I computed effective hole mass and mean nearest-neighbour distance for 9 crystals of space group Cm that contain sulfur with r2SCAN, using VASP. The results are in the table.

| crystal | hole mass (mₑ) | mean nearest-neighbour distance (Å) |
|---|---|---|
| Ge2Bi2Te3S2 | 0.5 | 2.62 |
| Cd3HgS4 | 0.3 | 2.55 |
| Zn2CdHgS4 | 0.4 | 2.39 |
| Ga2Se2S | 0.8 | 2.35 |
| Zn7Hg2Te6S3 | 0.2 | 2.52 |
| Mg3ZnCd2Se3S3 | 0.5 | 2.46 |
| Zn4Te2SeS | 0.3 | 2.45 |
| Mg5TeSe2S2 | 0.8 | 2.61 |
| Mg2ZnCdSe2S2 | 0.6 | 2.60 |

In this table the mean nearest-neighbour distance does not follow the effective hole mass in any clear way. Of all entries, Ge2Bi2Te3S2 has the largest mean nearest-neighbour distance (2.62 Å) and Ga2Se2S the smallest (2.35 Å).